For 13 sheets that contain tellurium the effective electron mass and mean nearest-neighbour distance were computed with PBE+D3(BJ), using GPAW 26.7.0, and the results are listed below.

```
crystal,form,electron mass (mₑ),mean nearest-neighbour distance (Å)
WTeSe,2 layers,0.5,2.603
Al2TeSe,2 layers,0.4,2.550
Mo2TeS3,single layer,0.9,2.451
WTeS,3 layers,0.7,2.522
Sb2TeSeS,single layer,0.1,2.850
Bi2Te3,single layer,0.1,3.089
VReTeS3,single layer,0.6,2.406
Bi2Te2S,single layer,0.1,3.006
In6Te3Se2S,single layer,0.3,2.717
Hf3TeS5,single layer,0.4,2.581
InBi2SbTe6,single layer,0.3,3.009
BiTeCl,2 layers,0.2,2.967
ScSb3Te4Se2,2 layers,0.2,2.832
```

- Averaged over the 4 entries that contain bismuth, the effective electron mass is 0.2 mₑ, compared with 0.5 mₑ for the remaining ones.
- If you compare effective electron masses and mean nearest-neighbour distances, the crystals with the larger effective electron masses mostly have the smaller mean nearest-neighbour distances.
- The trend does not hold everywhere. InBi2SbTe6 has a larger effective electron mass than Sb2TeSeS (0.3 mₑ vs. 0.1 mₑ), and still its mean nearest-neighbour distance (3.009 Å) is larger than that of Sb2TeSeS (2.850 Å).